On the mean nearest-neighbour distance, Fermi velocity and density of states near the Fermi level of crystals of space group I4/mmm that contain gold

For 11 crystals of space group I4/mmm that contain gold, mean nearest-neighbour distance, Fermi velocity and density of states near the Fermi level were calculated with HSE06 in the unnamed code and are tabulated below. The column of mean atomic mass needs no calculation, since the formula fixes it.

```
crystal  mean nearest-neighbour distance (Å)  mean Fermi velocity (×10⁵ m/s)  DOS within 0.2 eV of the Fermi level (states/eV per atom)  mean atomic mass (u)
InCuAu2                                2.847                          16.017                                                       0.23                 143.1
Ag3Au                                  2.918                          14.875                                                       0.23                 130.1
AgAu3                                  2.906                          14.787                                                       0.23                 174.7
InAu3                                  2.949                          13.405                                                       0.26                 176.4
Cu3Au                                  2.669                          13.265                                                       0.22                  96.9
AlAu2                                  2.730                          13.041                                                       0.21                 140.3
Au3Pd                                  2.869                          11.782                                                       0.25                 174.3
Au3Pt                                  2.855                          11.499                                                       0.25                 196.5
AuPt2                                  2.781                           4.970                                                       0.86                 195.7
AuPt3                                  2.808                           4.090                                                       0.97                 195.6
AuPd3                                  2.753                           3.655                                                       0.95                 129.1
```

A higher Fermi velocity mostly goes with a lower density of states near the Fermi level. This does not hold for InCuAu2 and AlAu2. Although InCuAu2 has the higher Fermi velocity (16.017 ×10⁵ m/s against 13.041 ×10⁵ m/s), its density of states near the Fermi level of 0.23 states/eV per atom is higher than the 0.21 states/eV per atom of AlAu2. Ag3Au is another exception: its Fermi velocity is higher than that of Cu3Au (14.875 ×10⁵ m/s against 13.265 ×10⁵ m/s), yet its density of states near the Fermi level is higher (0.23 states/eV per atom against 0.22 states/eV per atom).